Below are the mean nearest-neighbour distance and band gap of 8 crystals that contain lead, all calculated in CP2K 2026.2 at the PBE level.

<table>
<tr><th>crystal</th><th>structure</th><th>mean nearest-neighbour distance (Å)</th><th>band gap (eV)</th></tr>
<tr><td>PbIBr</td><td>P4/nmm</td><td>3.32</td><td>1.556</td></tr>
<tr><td>Pb3Se2S</td><td>I4/mmm</td><td>3.04</td><td>0.424</td></tr>
<tr><td>Pb7Se3S4</td><td>R-3m</td><td>3.04</td><td>0.455</td></tr>
<tr><td>HgPbS2</td><td>I4/mcm</td><td>2.78</td><td>0.184</td></tr>
<tr><td>Ge5Pb3</td><td>Cm</td><td>2.61</td><td>0.000</td></tr>
<tr><td>NbSi2Ge4Pb</td><td>Pm</td><td>2.53</td><td>0.000</td></tr>
<tr><td>TiPbTeO2</td><td>I4mm</td><td>2.35</td><td>0.000</td></tr>
<tr><td>PtPbH6</td><td>R-3m</td><td>1.75</td><td>0.000</td></tr>
</table>

Broadly, mean nearest-neighbour distance and band gap rise together, so a larger mean nearest-neighbour distance usually means a larger band gap.